Crystals that contain germanium and their mean nearest-neighbour distance and minimum direct gap

We ran RPBE calculations in VASP 6.6.1 on 7 crystals that contain germanium, and what you see in the table are the resulting mean nearest-neighbour distance and minimum direct gap.

```json
[
  {"crystal": "SiGe (P3m1)", "mean nearest-neighbour distance (Å)": 2.4295, "minimum direct gap (eV)": 0.20},
  {"crystal": "BeGeP2 (I-42d)", "mean nearest-neighbour distance (Å)": 2.2359, "minimum direct gap (eV)": 1.39},
  {"crystal": "GeSnO4 (Cmmm)", "mean nearest-neighbour distance (Å)": 1.9678, "minimum direct gap (eV)": 0.48},
  {"crystal": "HfTiGe2O8 (Immm)", "mean nearest-neighbour distance (Å)": 1.9594, "minimum direct gap (eV)": 1.41},
  {"crystal": "MgGeN2 (P2_1/c)", "mean nearest-neighbour distance (Å)": 1.9489, "minimum direct gap (eV)": 2.14},
  {"crystal": "GeO2 (rutile)", "mean nearest-neighbour distance (Å)": 1.9206, "minimum direct gap (eV)": 0.84},
  {"crystal": "Ge2SnO6 (C222)", "mean nearest-neighbour distance (Å)": 1.7831, "minimum direct gap (eV)": 2.35}
]
```

A crystal with a larger mean nearest-neighbour distance here usually has a smaller minimum direct gap, though it isn't a strict rule. If you compare HfTiGe2O8 with GeO2, it goes against the trend. HfTiGe2O8 has the larger mean nearest-neighbour distance (1.9594 Å against 1.9206 Å), and still its minimum direct gap (1.41 eV) is larger than that of GeO2 (0.84 eV). The mean nearest-neighbour distance spans from 1.7831 Å for Ge2SnO6 up to 2.4295 Å for SiGe.